**The volume per atom, band gap and effective electron mass of crystals that contain indium**

Using the unnamed code with HISS+SOC, the volume per atom, band gap and effective electron mass were computed for 6 crystals that contain indium. The table below summarises the results.

| crystal | structure | volume per atom (Å³) | band gap (eV) | electron mass (mₑ) |
|---|---|---|---|---|
| Al3Ga2InP6 | P3m1 | 20.99 | 2.19 | 0.3 |
| Al5Ga2InSb4As4 | P1 | 26.88 | 0.75 | 0.3 |
| In5As4P | Imm2 | 27.29 | 0.88 | 0.1 |
| Al5GaIn2Sb4As4 | P1 | 27.57 | 0.78 | 0.3 |
| Al4In2Sb4AsP | Cm | 28.05 | 0.44 | 0.2 |
| Al3Ga2InSb6 | P3m1 | 29.64 | 0.65 | 0.1 |

- A smaller volume per atom was usually found in the crystals whose band gap was larger.
- One exception was In5As4P, whose band gap of 0.88 eV was larger than the 0.75 eV of Al5Ga2InSb4As4, while its volume per atom, 27.29 Å³, was larger than that of Al5Ga2InSb4As4, 26.88 Å³.
- Averaged over the 3 crystals that contain phosphorus, the volume per atom was 25.44 Å³, and over the remaining ones 28.03 Å³.